**Table of mean nearest-neighbour distance and effective electron mass for crystals of three elements**

Calculations with PBE in GPAW were carried out for 13 crystals of three elements, and the resulting mean nearest-neighbour distance and effective electron mass are tabulated below.

| crystal | structure | mean nearest-neighbour distance (Å) | electron mass (mₑ) |
|---|---|---|---|
| Zr3Si3N8 | P-6 | 1.8447 | 0.5 |
| ZrSi5N8 | R-3m | 1.8577 | 0.5 |
| SiSnC2 | P-4m2 | 1.9971 | 0.3 |
| ScNbO4 | Cmmm | 2.0042 | 0.9 |
| MgSnO3 | R3m | 2.0081 | 0.2 |
| NaBS2 | R3m | 2.0589 | 0.2 |
| ZnCdP4 | F222 | 2.3268 | 0.3 |
| K3PS4 | I-42m | 2.4799 | 0.5 |
| Ba2SO | P3m1 | 2.7029 | 0.4 |
| LiInTe2 | P-4m2 | 2.7766 | 0.1 |
| Sr2CdP2 | Ibam | 2.8418 | 0.9 |
| YTlS2 | R-3m | 2.8823 | 1.1 |
| Cs2BrCl | C2/m | 3.5824 | 0.4 |

Among the crystals listed, the mean nearest-neighbour distance is largest for Cs2BrCl at 3.5824 Å and smallest for Zr3Si3N8 at 1.8447 Å. No systematic connection between the mean nearest-neighbour distance and the effective electron mass can be made out from the values listed.